We begin with a table of 13 oxygen interstitials in crystals that contain oxygen and their maximum atomic spin moment, maximum shift of a host atom and gap between filled and empty levels. The values come from calculations with PBEsol, carried out in the unnamed plane-wave code.

<table>
<tr><th>crystal</th><th>crystal structure</th><th>defect</th><th>max. spin moment of an atom (μB)</th><th>max. shift of a host atom (Å)</th><th>gap between filled and empty levels (eV)</th></tr>
<tr><td>CuPbAsO4</td><td>P-1</td><td>O interstitial, cell of 29 atoms</td><td>0.53</td><td>0.73</td><td>0.2</td></tr>
<tr><td>ZrTiO4</td><td>Pmma</td><td>O interstitial, cell of 49 atoms</td><td>1.07</td><td>0.46</td><td>0.4</td></tr>
<tr><td>ZnSiO3</td><td>C2/m</td><td>O interstitial, cell of 31 atoms</td><td>1.10</td><td>0.47</td><td>0.4</td></tr>
<tr><td>LiCr3O8</td><td>Pnnm</td><td>O interstitial, cell of 49 atoms</td><td>2.08</td><td>0.36</td><td>0.5</td></tr>
<tr><td>BaMnO3</td><td>cubic perovskite</td><td>O interstitial, cell of 41 atoms</td><td>2.17</td><td>0.67</td><td>0.1</td></tr>
<tr><td>LiLa2FeO6</td><td>R-3</td><td>O interstitial, cell of 41 atoms</td><td>2.22</td><td>0.52</td><td>0.5</td></tr>
<tr><td>Ba2CoO4</td><td>Pnma</td><td>O interstitial, cell of 29 atoms</td><td>2.74</td><td>0.66</td><td>0.1</td></tr>
<tr><td>MgMn4O6</td><td>P-1</td><td>O interstitial, cell of 34 atoms</td><td>3.57</td><td>1.26</td><td>0.2</td></tr>
<tr><td>CaFeP2O7</td><td>P-1</td><td>O interstitial, cell of 45 atoms</td><td>3.59</td><td>0.73</td><td>0.5</td></tr>
<tr><td>FeBO3</td><td>R-3c</td><td>O interstitial, cell of 41 atoms</td><td>3.59</td><td>0.73</td><td>0.6</td></tr>
<tr><td>ScFeBi2O6</td><td>R3</td><td>O interstitial, cell of 31 atoms</td><td>3.67</td><td>0.70</td><td>0.0</td></tr>
<tr><td>Fe2TeSO8F2</td><td>C2</td><td>O interstitial, cell of 29 atoms</td><td>3.70</td><td>1.11</td><td>0.6</td></tr>
<tr><td>Eu3Sb5O12</td><td>I-43m</td><td>O interstitial, cell of 41 atoms</td><td>6.01</td><td>0.17</td><td>0.0</td></tr>
</table>

Among the crystals in the table, the O interstitial in Eu3Sb5O12 has the largest maximum atomic spin moment (6.01 μB), and the O interstitial in CuPbAsO4 has the smallest maximum atomic spin moment (0.53 μB). For these crystals the maximum atomic spin moment does not follow the maximum shift of a host atom in any clear way.